# Volume per atom, density and bulk modulus of crystals of three elements

This table collects volume per atom, density and bulk modulus for 11 crystals of three elements, each calculated with PET-MAD-S 1.6 in UPET.

```
crystal,volume per atom (Å³),density (g/cm³),bulk modulus (GPa)
HfNb3N4 (R-3m),11.01,9.674,246
TaSi7C8 (R3m),10.81,4.549,205
AlGa2N3 (I-4m2),11.06,5.217,196
Ti3NbSi4 (Pm),14.89,4.862,149
Ti2ZnSi (Pmmm),14.78,5.315,123
In5AsN4 (Imm2),17.52,6.681,111
BeHgS2 (P4/mmm),17.53,6.482,87
AlIn4P5 (Cm),24.56,4.335,67
Cu4Br3Cl (Pm-3m),18.39,5.973,66
TlAgS2 (I-42d),25.67,6.086,53
ZnHg4Se5 (I-4m2),28.23,7.427,49
```

Crystals with a higher bulk modulus mostly have a smaller volume per atom. The trend does not hold for HfNb3N4 and TaSi7C8. Although the bulk modulus of HfNb3N4 is higher (246 GPa versus 205 GPa), its volume per atom is larger (11.01 Å³ versus 10.81 Å³). The bulk modulus is highest for HfNb3N4 and lowest for ZnHg4Se5, at 246 GPa and 49 GPa respectively.